The table covers 8 crystals that contain selenium. Its columns give the Fermi velocity, degree of spin polarisation near the Fermi level and density of states near the Fermi level, computed with PBE in CP2K. The geometries come from an earlier relaxation with PBEsol.

```
crystal  structure  mean Fermi velocity (×10⁵ m/s)  degree of spin polarisation (%)  DOS within 0.2 eV of the Fermi level (states/eV per atom)
NaVSe2        R-3m                           0.915                              100                                                       1.09
FeSe     NiAs type                           2.992                               34                                                       1.00
CoHgSeO       P3m1                           3.923                                0                                                       0.75
CrSe     NiAs type                           3.638                               42                                                       0.64
MnSe     NiAs type                           4.323                                9                                                       0.59
CrNiSe2      P-3m1                           3.404                               54                                                       0.53
KTiSeO        Pmm2                           1.882                               98                                                       0.46
ZnCrSe2       P3m1                           3.017                              100                                                       0.39
```

FeSe has a Fermi velocity of 2.992 ×10⁵ m/s, and ZnCrSe2 one of 3.017 ×10⁵ m/s. That is nearly the same. Yet the degree of spin polarisation near the Fermi level is 34 % for FeSe and 100 % for ZnCrSe2. Compare the Fermi velocity with the degree of spin polarisation near the Fermi level. In most cases the crystal whose Fermi velocity is higher has the lower degree of spin polarisation near the Fermi level. CrNiSe2 and FeSe break the pattern. With 3.404 ×10⁵ m/s against 2.992 ×10⁵ m/s, CrNiSe2 has the higher Fermi velocity. Its degree of spin polarisation near the Fermi level of 54 % is higher than the 34 % of FeSe.